# Calculated change in volume per atom, distance to the site's neighbours and density of states near the Fermi level for point defects in crystals that contain niobium

The table lists the change in volume per atom, distance to the site's neighbours and density of states near the Fermi level of 14 point defects in crystals that contain niobium, calculated with r2SCAN+SOC in the unnamed plane-wave code.

| crystal | crystal structure | defect | change in volume (%) | mean distance to neighbours (Å) | DOS within 0.4 eV of the Fermi level (states/eV per atom) |
|---|---|---|---|---|---|
| TaNbN2 | P-6m2 | 25% F | 19.403 | 2.5455 | 0.34 |
| Nb4N5 | I4/m | 20% P | 11.455 | 2.4066 | 0.43 |
| Nb | bcc | 12.5% Ba | 6.573 | 2.9215 | 1.18 |
| NbS | NiAs type | Te-doped, cell of 36 atoms | 2.798 | 2.8058 | 0.61 |
| Nb2AlC | P6_3/mmc | 25% Cd | 2.501 | 3.0990 | 0.40 |
| Nb5Si3 | P6_3/mcm | Sb-doped, cell of 32 atoms | 1.704 | 2.8901 | 0.57 |
| Nb3Si | Pm-3n | Sb-doped, cell of 32 atoms | 1.488 | 2.9376 | 0.99 |
| CaNbPd6 | P4/mmm | La-doped, cell of 32 atoms | 1.053 | 2.9351 | 0.25 |
| Nb2AlMo2C3 | P6_3/mmc | 16.7% Cd | 0.643 | 3.0382 | 0.42 |
| Nb2GaC | P6_3/mmc | Hf-doped, cell of 32 atoms | 0.589 | 2.2321 | 0.38 |
| Nb2Al3Cu | P6_3/mmc | 8.33% Pd | 0.305 | 2.5131 | 0.32 |
| NbAlRu2 | Heusler | Ga-doped, cell of 32 atoms | 0.016 | 2.6764 | 0.07 |
| Nb4O5 | P4_2/nmc | Ti-doped, cell of 36 atoms | -0.336 | 2.0490 | 0.32 |
| Zr2NbC2N | P-3m1 | W-doped, cell of 24 atoms | -0.889 | 2.2471 | 0.25 |

The density of states near the Fermi level ranges from 0.07 states/eV per atom for Ga-doped NbAlRu2 to 1.18 states/eV per atom for Nb with 12.5% Ba. A larger change in volume per atom mostly goes with a higher density of states near the Fermi level in this table. Against this tendency, TaNbN2 with 25% F has a larger change in volume per atom than Sb-doped Nb3Si (19.403 % against 1.488 %) and still a lower density of states near the Fermi level (0.34 states/eV per atom against 0.99 states/eV per atom).